The table lists 9 films with (10-10) faces. For each, the density of states near the Fermi level and work function come from LDA calculations run in GPAW 26.7.0 with local orbitals.

\begin{tabular}{lrrrr}
\hline
crystal & crystal structure & film & DOS within 0.2 eV of the Fermi level (states/eV per atom) & work function (eV) \\
\hline
AgAuSiSn(10-10) & – & 7 Å, Si at the surface & 0.361 & 4.78 \\
TaN(10-10) & – & 7 Å, Ta at the surface & 0.369 & 4.57 \\
AgAuPdSn(10-10) & – & 7 Å, Pd at the surface & 0.407 & 4.85 \\
Ta3Nb2N5(10-10) & – & 7 Å, Nb at the surface & 0.413 & 4.28 \\
Ta3Ru2N5(10-10) & – & 7 Å, Ru at the surface & 0.448 & 5.06 \\
AgAuSn2(10-10) & – & 7 Å, Sn at the surface & 0.551 & 4.47 \\
Ta3V2N5(10-10) & – & 7 Å, V at the surface & 0.577 & 4.24 \\
AgAuSnPb(10-10) & – & 7 Å, Pb at the surface & 0.592 & 4.13 \\
PtIr(10-10) & R-3m & 6.3 Å & 1.387 & 5.93 \\
\hline
\end{tabular}

In this table the density of states near the Fermi level and the work function show no clear relation. PtIr(10-10) has the highest density of states near the Fermi level in the table (1.387 states/eV per atom). The lowest density of states near the Fermi level belongs to AgAuSiSn(10-10) (0.361 states/eV per atom).